## Films that contain gold: work function and maximum atomic spin moment

For 11 films that contain gold, the work function and maximum atomic spin moment were calculated with PBE, using Quantum ESPRESSO, and are collected in the table that follows.

```
crystal          crystal structure                     film  work function (eV)  max. spin moment of an atom (μB)
Ni3Au(10-10)                     –   9 Å, Au at the surface                 5.2                              0.74
MnCo2Au(110)                  Pmm2                    4.3 Å                 4.7                              3.71
Zn2CoAu(110)                P4/mmm                    4.4 Å                 4.5                              1.58
Fe2CuAuSb2(001)                  –   8 Å, Sb at the surface                 4.1                              2.83
NiCuAuPt3(100)                   –   9 Å, Ni at the surface                 4.9                              0.92
Mn2NiAu(110)                P4/mmm                    4.2 Å                 4.4                              3.79
Fe2Au3(001)                      –  10 Å, Fe at the surface                 4.2                              3.13
Ni2AuPt(110)                     –   8 Å, Au at the surface                 5.1                              0.74
Fe2CoAu(110)                  Pmmm                    4.3 Å                 4.8                              2.85
MnAlAu2(110)               Heusler                    9.0 Å                 4.6                              4.08
Ni2Au3(111)                      –  12 Å, Ni at the surface                 4.8                              0.76
```

- For the 3 crystals that contain manganese, the mean maximum atomic spin moment amounts to 3.86 μB, compared with 1.69 μB for the remainder of the table.
- In most cases, the crystals whose work function is larger are those whose maximum atomic spin moment is smaller.
- One exception is MnAlAu2(110). Its work function of 4.6 eV exceeds the 4.1 eV of Fe2CuAuSb2(001), while its maximum atomic spin moment, at 4.08 μB, is larger than that of Fe2CuAuSb2(001), at 2.83 μB.
- Consider, too, MnCo2Au(110) and Zn2CoAu(110). Here MnCo2Au(110) has the larger work function, 4.7 eV against 4.5 eV, while its maximum atomic spin moment of 3.71 μB is larger than that of Zn2CoAu(110) (1.58 μB).